# On the formation energy and band gap of crystals of space group I4/mmm that contain oxygen

The table lists the formation energy and band gap of 7 crystals of space group I4/mmm that contain oxygen, calculated with HSE06 in VASP 6.6.1.

```
crystal,formation energy (eV/atom),band gap (eV)
Ca2ZrO4,-3.20,4.66
Sr2SnO4,-2.47,4.53
ZrPb2O4,-2.03,2.81
Y2NiO4,-2.92,2.75
Sr2ZnCu2S2O2,-1.59,2.27
Rb2K2Br2O,-1.55,2.14
Cs2Rb2Br2O,-1.48,1.49
```

- Ca2ZrO4 had the largest band gap, 4.66 eV, and Cs2Rb2Br2O the smallest, 1.49 eV.
- On the whole, the band gap fell as the formation energy rose, though not in every case.
- This did not hold for Sr2SnO4 and Y2NiO4. Sr2SnO4 had a higher formation energy (−2.47 eV/atom, against −2.92 eV/atom for Y2NiO4), and yet its band gap was larger: 4.53 eV against 2.75 eV.